The following table lists 13 point defects in crystals that contain lutetium together with their defect formation energy, maximum shift of a host atom and outward shift of the neighbours, values that were obtained from PET-MAD-S 1.6 calculations carried out in UPET 0.3.1.

| crystal | crystal structure | defect | defect formation energy (eV) | max. shift of a host atom (Å) | mean outward shift of neighbours (Å) |
|---|---|---|---|---|---|
| LuH2 | I4/mmm | H vacancy, −2% biaxial strain in the (001) plane, cell of 23 atoms | 1.1 | 0.021 | -0.020 |
| LuCu5 | F-43m | Cu vacancy (6-fold site), cell of 23 atoms | 1.1 | 0.062 | -0.049 |
| LuNi2B2C | I4/mmm | C vacancy, cell of 29 atoms | 1.1 | 0.076 | 0.040 |
| ThLuAl6 | P-6m2 | Al vacancy (12-fold site), cell of 23 atoms | 1.4 | 0.076 | -0.007 |
| LuRu2Si2 | I4/mmm | Ru-on-Lu antisite, cell of 25 atoms | 3.9 | 0.082 | -0.007 |
| Lu2YN3 | Immm | N vacancy (site 1 of 2), cell of 29 atoms | 4.9 | 0.085 | 0.064 |
| LuPtBi | half-Heusler | Lu vacancy, cell of 23 atoms | 3.7 | 0.105 | 0.105 |
| LuMgGa3In3 | P-4m2 | Mg-on-Ga antisite (next to 2 Ga, 6 In, 2 Lu and 2 Mg), cell of 32 atoms | -0.3 | 0.141 | 0.011 |
| LuMg | CsCl type | Lu vacancy, cell of 31 atoms | 1.4 | 0.217 | -0.217 |
| LuInAu2 | Heusler | In vacancy, cell of 31 atoms | 1.5 | 0.252 | -0.252 |
| Lu2CdS4 | spinel | S-on-Cd antisite, cell of 28 atoms | 3.6 | 0.269 | 0.008 |
| LuYSe2F2 | R-3m | F vacancy, cell of 23 atoms | 5.2 | 0.603 | -0.237 |
| LaLu2Ga4In5 | Pmm2 | La-on-In antisite (site 5 of 5), cell of 24 atoms | 0.6 | 0.825 | 0.067 |

The maximum shift of a host atom offers little guidance as to the defect formation energy here, since the two show no clear connection across the table. Averaging the defect formation energy separately gives 0.6 eV for the 3 crystals that contain indium and 2.7 eV for the rest of the table. The highest defect formation energy in the table is found for the F vacancy in LuYSe2F2, namely 5.2 eV, and the lowest for the Mg-on-Ga antisite in LuMgGa3In3, namely -0.3 eV. Here the defects carry no charge, and their energies are defined with respect to atoms exchanged with the pure elements.